# Progress table: lattice parameters b of crystals of space group Amm2 that contain arsenic

In this round I calculated lattice parameters b for 10 crystals of space group Amm2 that contain arsenic using VASP with LDA, and I list the values here. Mean atomic masses follow from the formulas alone. They are not output of the calculations.

| crystal | mean atomic mass (u) | b (Å) |
|---|---|---|
| Al4AsP3 | 34 | 7.768 |
| Ga4AsP3 | 56 | 7.708 |
| Ga3InAs2N2 | 63 | 7.071 |
| AlGa2InAs4 | 73 | 8.091 |
| In4AsP3 | 78 | 8.321 |
| Al2In2SbAs3 | 79 | 8.448 |
| In4As3N | 87 | 8.188 |
| Ga2In2SbAs3 | 89 | 8.403 |
| Ga3InSb2As2 | 90 | 8.426 |
| HfTiOs2As2 | 126 | 11.165 |

I find the largest lattice parameter b for HfTiOs2As2, at 11.165 Å, and the smallest lattice parameter b for Ga3InAs2N2, at 7.071 Å. As far as I can see, the mean atomic mass tends to follow the lattice parameter b: where the lattice parameter b is larger, the mean atomic mass is usually higher too. I note an exception in Al4AsP3 compared with Ga3InAs2N2: its lattice parameter b is larger (7.768 Å versus 7.071 Å), while its mean atomic mass is lower (34 u versus 63 u).